We calculated the minimum optical phonon frequency and static permittivity of 8 crystals that contain calcium with PBE+D3(BJ), using VASP 6.6.1. The table shows the results. The column for mean atomic mass follows from the formula of each crystal and does not depend on the calculations.

\begin{tabular}{lrrr}
\hline
crystal & min. optical phonon at Γ (cm⁻¹) & static relative permittivity & mean atomic mass (u) \\
\hline
CaBr2 (CdI2 type) & 98.40 & 5.60 & 66.63 \\
CaI2 (P6\_3mc) & 19.13 & 6.05 & 97.96 \\
Cs2CaH2Cl2 (P4/mmm) & 35.37 & 6.29 & 54.12 \\
CaCdBr4 (P2/m) & 49.74 & 6.97 & 78.68 \\
Ca2H2BrCl (P4mm) & 108.88 & 9.39 & 32.92 \\
CaH2O2 (P-3m1) & 249.83 & 9.94 & 14.82 \\
CaZnCl4 (P2/m) & 55.26 & 10.67 & 41.21 \\
CaSnO2 (P4mm) & 162.30 & 13.91 & 47.70 \\
\hline
\end{tabular}

As a tendency, the static permittivity decreases as the mean atomic mass increases, so crystals with a higher mean atomic mass mostly show a lower static permittivity. CaSnO2 goes against this tendency: its mean atomic mass is higher than that of Ca2H2BrCl (47.70 u against 32.92 u), yet its static permittivity is higher (13.91 against 9.39). Among these crystals, the static permittivity is highest for CaSnO2 (13.91) and lowest for CaBr2 (5.60).